### Minimum direct gap, electron affinity and ionisation energy of films with (001) faces

Here are minimum direct gap, electron affinity and ionisation energy for 9 films with (001) faces. Every value was calculated with rev-vdW-DF2, using CP2K 2026.2.

| crystal | crystal structure | film | minimum direct gap (eV) | electron affinity (eV) | ionisation energy (eV) |
|---|---|---|---|---|---|
| Sr2PdO3(001) | Immm | 12.7 Å | 0.426 | 2.830 | 3.11 |
| ScN(001) | rock salt | 6.8 Å | 0.160 | 3.599 | 3.76 |
| Rb2CaH3F(001) | – | 15 Å, F at the surface | 3.155 | 0.986 | 3.76 |
| Rb2CaH4(001) | – | 15 Å, H at the surface | 3.246 | 0.846 | 4.09 |
| SnSe(001) | – | 12 Å, Se at the surface | 0.587 | 3.688 | 4.28 |
| SiGe4(001) | C2/m | 8.5 Å, H-capped | 1.474 | 3.225 | 4.55 |
| CdPbS2(001) | – | 12 Å, Cd at the surface | 1.348 | 4.766 | 5.02 |
| Rb2CaH3Cl(001) | – | 15 Å, Cl at the surface | 3.920 | 1.802 | 5.45 |
| Rb2CaH3Br(001) | – | 15 Å, Br at the surface | 3.906 | 2.700 | 6.37 |

Rb2CaH3Br(001) has the highest ionisation energy here (6.37 eV), and Sr2PdO3(001) the lowest (3.11 eV). There is a tendency for minimum direct gap and ionisation energy to rise together: where the minimum direct gap is larger, the ionisation energy is usually higher too. Rb2CaH4(001) goes against this: its minimum direct gap is larger than that of CdPbS2(001) (3.246 eV against 1.348 eV), yet its ionisation energy is lower, 4.09 eV against 5.02 eV.